**Calculated maximum zone-centre phonon frequency without LO shift and elastic constant C11 of crystals that contain calcium**

The maximum zone-centre phonon frequency without LO shift and elastic constant C11 of 10 crystals that contain calcium are shown below. They were computed with LAMMPS 22 Jul 2025 at the rigid-ion Morse level.

| crystal | structure | max. phonon at Γ, no LO shift (cm⁻¹) | C11 (GPa) |
|---|---|---|---|
| SrCaSn2O6 | Fm-3m | 911.1 | 300.86 |
| Ca2TiSnO6 | Fm-3m | 946.0 | 296.15 |
| BaCaSn2O6 | P4/mmm | 789.6 | 283.02 |
| CaO | rock salt | 390.8 | 269.22 |
| CaTiAl2O6 | P4/mmm | 866.4 | 241.79 |
| Ba2CaTi3O9 | P4/mmm | 770.0 | 240.05 |
| CaZn5O6 | P-4m2 | 663.3 | 196.07 |
| Ca3Zn2O5 | R-3m | 667.5 | 185.95 |
| SrCaO2 | R-3m | 508.6 | 158.84 |
| CaZnO2 | P-6m2 | 660.2 | 105.23 |

- The table shows a tendency. The higher the maximum zone-centre phonon frequency without LO shift, the higher the elastic constant C11, in most cases.
- Ca3Zn2O5 and CaO are an exception. Ca3Zn2O5 has the higher maximum zone-centre phonon frequency without LO shift (667.5 cm⁻¹ against 390.8 cm⁻¹). Yet its elastic constant C11 is lower, at 185.95 GPa against 269.22 GPa.
- The maximum zone-centre phonon frequency without LO shift ranges from 390.8 cm⁻¹ for CaO to 946.0 cm⁻¹ for Ca2TiSnO6.

Calculations of this kind do not show whether all of these crystals can be made. Some of them exist only on paper.